The volume per atom and formation energy of crystals of space group P2 from calculation

For 12 crystals of space group P2, the volume per atom and formation energy given below were calculated with PBEsol in VASP 6.6.1.

```
crystal      volume per atom (Å³)  formation energy (eV/atom)
ZnHg5SeS5                   24.87                       -0.27
NiPdTe2Se2                  20.68                       -0.31
PdPtTe2Se2                  21.97                       -0.36
HfSiGeSnSe8                 23.00                       -0.39
MnCoAs2P2                   13.79                       -0.45
ZrTaWSi6                    14.53                       -0.54
Sc6AlInN8                   11.05                       -1.65
CdCuW2O8                    11.71                       -1.74
GeSn3O8                     11.26                       -1.74
CdHgW2O8                    12.83                       -1.75
MgHgW2O8                    12.05                       -2.03
LuScTa2O8                   11.89                       -3.34
```

No crystal in the table exceeds ZnHg5SeS5 in volume per atom, at 24.87 Å³, and none falls below Sc6AlInN8, at 11.05 Å³. Crystals with a higher formation energy tend to have a larger volume per atom as well. The trend does not hold for Sc6AlInN8 relative to MgHgW2O8. The formation energy is higher for Sc6AlInN8 (-1.65 eV/atom) than for MgHgW2O8 (-2.03 eV/atom), while the volume per atom is smaller for Sc6AlInN8 (11.05 Å³) than for MgHgW2O8 (12.05 Å³). NiPdTe2Se2 and HfSiGeSnSe8 also break the trend: the formation energy of NiPdTe2Se2 is higher, at -0.31 eV/atom compared with -0.39 eV/atom, yet its volume per atom is smaller, at 20.68 Å³ compared with 23.00 Å³. Splitting the table into the 4 crystals that contain selenium and the rest gives a mean volume per atom of 22.63 Å³ for the first group and 12.39 Å³ for the second.